Here are lattice parameter a, density and maximum atomic spin moment for 7 crystals of space group P4_2/mnm. All values come from PBEsol calculations run in the unnamed plane-wave code.

| crystal | a (Å) | density (g/cm³) | max. spin moment of an atom (μB) |
|---|---|---|---|
| MnF2 | 4.8535 | 4.003 | 4.1 |
| FeF2 | 4.6376 | 4.386 | 3.3 |
| CoF2 | 4.6466 | 4.720 | 2.5 |
| NiF2 | 4.6335 | 4.920 | 1.6 |
| Fe2SeO6 | 4.3634 | 5.714 | 1.2 |
| Fe2TeO6 | 4.4290 | 6.324 | 1.1 |
| CuF2 | 4.6619 | 5.020 | 0.7 |

- Roughly speaking, density runs against maximum atomic spin moment: a larger maximum atomic spin moment mostly goes with a lower density.
- Fe2SeO6 and CuF2 don't fit this. The maximum atomic spin moment of Fe2SeO6 is larger (1.2 μB vs. 0.7 μB), but its density of 5.714 g/cm³ is higher than the 5.020 g/cm³ of CuF2.
- Of all crystals in the table, MnF2 has the largest maximum atomic spin moment (4.1 μB) and CuF2 the smallest maximum atomic spin moment (0.7 μB).